## A survey of maximum atomic spin moment and maximum gap near the Fermi level in point defects in crystals that contain germanium

The table below lists the maximum atomic spin moment and maximum gap near the Fermi level of 12 point defects in crystals that contain germanium, all calculated with WC in SIESTA. All structures were first relaxed with PBE and then used as they were.

| crystal | crystal structure | defect | max. spin moment of an atom (μB) | max. gap near the Fermi level (eV) |
|---|---|---|---|---|
| GeSe2 | Fdd2 | 8.33% Sb | 0.3 | 0.8 |
| SiGeO4 | C222_1 | P-doped, cell of 24 atoms | 0.8 | 1.6 |
| SiGeN2O | Cm | F-doped, cell of 30 atoms | 0.2 | 2.4 |
| Si2GeN4 | Pm | 12.5% C | 0.7 | 2.1 |
| Mg4SiGeO8 | P3m1 | Mg vacancy (site 1 of 2), cell of 27 atoms | 0.4 | 3.5 |
| Si3GeSn4O16 | Imm2 | Sn vacancy (site 3 of 4), cell of 23 atoms | 0.5 | 1.3 |
| Si3Ge3N8 | Pm | Si vacancy (site 2 of 3), cell of 41 atoms | 0.9 | 2.3 |
| Zr2SiGeO8 | I-4 | Zr vacancy (site 1 of 2), cell of 23 atoms | 0.6 | 3.2 |
| Si5GeN8 | Pm | Si vacancy (site 4 of 5), cell of 27 atoms | 0.9 | 3.1 |
| Ge3N4 | P6_3/m | C-doped, cell of 28 atoms | 0.6 | 0.9 |
| ZrHfGe2O8 | I-4 | Al-doped, cell of 24 atoms | 0.1 | 3.7 |
| MgGeO3 | R-3 | Ag-doped, cell of 40 atoms | 0.4 | 2.0 |

Knowing the maximum gap near the Fermi level of a crystal here tells us little about its maximum atomic spin moment, since the two do not appear to be related in any clear way. The maximum gap near the Fermi level spans a range from 0.8 eV for GeSe2 with 8.33% Sb to 3.7 eV for Al-doped ZrHfGe2O8.